The values in the table come from PBEsol calculations in the unnamed code and give the ionisation energy, maximum atomic spin moment and electron affinity of 16 single layers.

\begin{tabular}{lrrr}
\hline
crystal & ionisation energy (eV) & max. spin moment of an atom (μB) & electron affinity (eV) \\
\hline
NiPO3 & 7.1 & 1.544 & 6.21 \\
MnSb2F12 & 7.9 & 4.138 & 6.17 \\
CrIO & 4.6 & 2.382 & 4.38 \\
Li3Ga2FeS6 & 6.3 & 3.367 & 6.08 \\
MnPO3 & 6.5 & 4.189 & 5.30 \\
Cr2BrClO2 & 5.3 & 2.375 & 4.75 \\
MnCl2 & 6.1 & 4.331 & 4.61 \\
MgNiCl4 & 6.7 & 1.452 & 5.55 \\
MnNiCl4 & 5.9 & 4.293 & 5.60 \\
CuCl2 & 6.4 & 0.490 & 6.33 \\
MgMnH4O4 & 1.6 & 4.120 & 1.41 \\
CdNiCl4 & 6.8 & 1.456 & 5.54 \\
MnH2O2 & 1.7 & 4.147 & 1.63 \\
CrBr3 & 6.1 & 2.742 & 4.55 \\
NiHgCl4 & 6.7 & 1.448 & 5.53 \\
Mn2NiPtCl8 & 5.8 & 4.210 & 5.78 \\
\hline
\end{tabular}

Crystals with a larger electron affinity tend to have a higher ionisation energy as well, though the relation is not strict. Compared with MnPO3, Mn2NiPtCl8 has a larger electron affinity, 5.78 eV against 5.30 eV, but an ionisation energy that is lower, 5.8 eV against 6.5 eV. For the crystals that contain oxygen, 6 in number, the mean electron affinity is 3.95 eV, while the remaining crystals average 5.57 eV.